Here we look at 14 crystals of four elements. Their density and volume per atom were calculated with SevenNet-l3i5, using SevenNet, and are collected in the table.

| crystal | structure | density (g/cm³) | volume per atom (Å³) |
|---|---|---|---|
| CsBiTeSe | Pmm2 | 4.276 | 53.25 |
| HfTi3S7O | Amm2 | 3.986 | 19.53 |
| Ca2FeClO3 | P4/nmm | 3.458 | 15.05 |
| Hf2Pb2N3F3 | Pmmm | 9.712 | 14.88 |
| Ba2ZrRuO6 | P4/mmm | 6.504 | 14.37 |
| Sr2ZrHfO6 | P4/mcc | 6.346 | 14.16 |
| Co2Ni2RuSi10 | R-3m | 5.086 | 13.43 |
| YScGa4N6 | Cm | 5.241 | 13.12 |
| ScZr2AuO6 | I-42m | 6.628 | 13.04 |
| GaInCu2O4 | P-3m1 | 6.122 | 12.74 |
| SiGeSn2O8 | Cmm2 | 6.057 | 10.65 |
| ScAl2InN4 | Cmmm | 5.287 | 10.59 |
| Ti2NbCN2 | Immm | 6.163 | 10.27 |
| MgZnSiO4 | Imma | 4.359 | 9.89 |

For this set, the density and the volume per atom appear to be unrelated. We use the relation density = mean atomic mass / volume per atom. For a mass in u and a volume in Å³, the result times 1.6605 is the density in g/cm³. An almost equal density does not guarantee a similar volume per atom. CsBiTeSe and MgZnSiO4 have densities of 4.276 g/cm³ and 4.359 g/cm³, yet volumes per atom of 53.25 Å³ and 9.89 Å³.